Below are 10 crystals of three elements. Their formation energy, Young's modulus and bulk modulus were calculated with MACE-MPA-0. The program was MACE.

| crystal | structure | formation energy (eV/atom) | Young's modulus (GPa) | bulk modulus (GPa) |
|---|---|---|---|---|
| AlNi3C | Pm-3m | -0.20 | 179.80 | 185.1 |
| TaMo5N6 | P3m1 | -0.31 | 94.65 | 216.0 |
| Ta5Nb3N8 | Amm2 | -1.10 | 448.27 | 349.8 |
| Zn4Al7Ga | R3m | 0.06 | 61.39 | 60.1 |
| CaHf2Pb2 | P4/nmm | 0.19 | 40.90 | 60.0 |
| AlGa4Sb5 | Imm2 | -0.17 | 65.46 | 50.0 |
| AlBO3 | R-3c | -2.87 | 321.00 | 215.6 |
| Pb5SeS4 | C2/m | -0.55 | 61.78 | 48.4 |
| CdSnN2 | R3m | 0.33 | 101.97 | 121.6 |
| ZrHfSi4 | P2/c | -0.50 | 207.10 | 133.0 |

The Young's modulus and the bulk modulus tend to rise together. There may be exceptions. Compare ZrHfSi4 with TaMo5N6. ZrHfSi4 has a Young's modulus of 207.10 GPa, TaMo5N6 one of 94.65 GPa. Still, ZrHfSi4 has a lower bulk modulus, with 133.0 GPa against 216.0 GPa.

AlGa4Sb5 and Zn4Al7Ga are another exception. AlGa4Sb5 has the higher Young's modulus, with 65.46 GPa against 61.39 GPa. Yet its bulk modulus of 50.0 GPa is lower than that of Zn4Al7Ga, which is 60.1 GPa. The bulk modulus ranges from 48.4 GPa for Pb5SeS4 to 349.8 GPa for Ta5Nb3N8.